The following table gives density of states near the Fermi level and formation energy for 11 crystals of space group P-6m2 that contain arsenic. The values were obtained from PBEsol calculations performed with VASP 6.6.1. The mean atomic mass requires no calculation beyond the formula and is given for reference.

```
crystal,mean atomic mass (u),DOS within 0.2 eV of the Fermi level (states/eV per atom),formation energy (eV/atom)
Cd3AsP,88.63,0.096,0.041
Sr2AgPtAs2,104.67,0.345,-0.887
BaAgAs,106.71,0.116,-0.792
Zn3AlAs2P,57.71,0.348,-0.015
Lu2AlAs3,100.28,0.181,-0.900
Co4AsC2Cl,46.27,0.482,0.084
Cd4As2Se,96.92,0.085,-0.092
TbInAs,116.22,3.046,-0.524
Cd4CuAs3,92.24,0.323,0.137
Co2AsI,79.92,0.825,0.056
Sc2TlAs2P,79.19,0.325,-0.405
```

Crystals with a higher mean atomic mass tend to have a lower formation energy. Cd4CuAs3 and Zn3AlAs2P run against this tendency. The mean atomic mass of Cd4CuAs3 is higher (92.24 u against 57.71 u), yet its formation energy is higher (0.137 eV/atom against -0.015 eV/atom). A close agreement in mean atomic mass between Co2AsI (79.92 u) and Sc2TlAs2P (79.19 u) is not reflected in their formation energy, which is 0.056 eV/atom for Co2AsI and -0.405 eV/atom for Sc2TlAs2P.